Listed below are 7 films that contain titanium, each with its mean nearest-neighbour distance, surface energy, net spin moment per atom and density of states near the Fermi level, all calculated with PBE as implemented in GPAW 26.7.0.

| crystal | crystal structure | film | mean nearest-neighbour distance (Å) | surface energy (J/m²) | net moment per atom (μB) | DOS within 0.2 eV of the Fermi level (states/eV per atom) |
|---|---|---|---|---|---|---|
| CaTiBePb2(100) | P4/nmm | 4.5 Å | 2.72 | 0.68 | 0.30 | 0.630 |
| TiInAs2(11-20) | P3m1 | 8.4 Å | 2.58 | 0.22 | 0.06 | 0.635 |
| KTiS2(11-20) | R-3m | 7.3 Å | 2.57 | 0.29 | 0.23 | 0.423 |
| TiNbO4(100) | I-4m2 | 5.9 Å | 1.91 | 0.65 | 0.06 | 0.323 |
| TiTaO4(100) | I-4m2 | 3.9 Å | 1.91 | 0.59 | 0.09 | 0.470 |
| TiVO4(100) | Cmmm | 9.8 Å | 1.87 | 0.57 | 0.17 | 0.336 |
| TiCrO4(010) | Cmmm | 6.5 Å | 1.86 | 0.36 | 0.33 | 0.331 |

Although the mean nearest-neighbour distance of TiInAs2(11-20) (2.58 Å) is close to that of KTiS2(11-20) (2.57 Å), their net spin moment per atom differs markedly: 0.06 μB against 0.23 μB. Comparing the mean nearest-neighbour distance with the net spin moment per atom across the table reveals no consistent pattern.